Computed maximum atomic spin moment, density of states near the Fermi level and degree of spin polarisation near the Fermi level of crystals that contain tin

The table below collects the maximum atomic spin moment, density of states near the Fermi level and degree of spin polarisation near the Fermi level of 7 crystals that contain tin, all of which were calculated at the WC level with SIESTA. All crystals were first relaxed at the PBEsol level, and these structures were then used throughout.

| crystal | max. spin moment of an atom (μB) | DOS within 0.2 eV of the Fermi level (states/eV per atom) | degree of spin polarisation (%) |
|---|---|---|---|
| MnAg2Sn (Heusler) | 4.15 | 0.31 | 33 |
| FeRu2Sn (Heusler) | 3.17 | 0.61 | 62 |
| MnSn2 (I4/mcm) | 2.33 | 0.55 | 29 |
| Fe3Sn (P6_3/mmc) | 2.32 | 0.62 | 4 |
| Mn3Sn (P6_3/mmc) | 1.73 | 0.92 | 11 |
| Ru6GeSn (R-3m) | 0.75 | 1.07 | 1 |
| VSn2 (P6_222) | 0.73 | 0.64 | 26 |

Of the crystals in the table, Ru6GeSn has the highest density of states near the Fermi level, at 1.07 states/eV per atom, while MnAg2Sn has the lowest, at 0.31 states/eV per atom. On the whole, the maximum atomic spin moment and the density of states near the Fermi level move in opposite directions: where the maximum atomic spin moment is larger, the density of states near the Fermi level is usually lower. A counterexample is provided by FeRu2Sn, whose maximum atomic spin moment is larger than that of MnSn2 (3.17 μB against 2.33 μB) while its density of states near the Fermi level is higher (0.61 states/eV per atom against 0.55 states/eV per atom).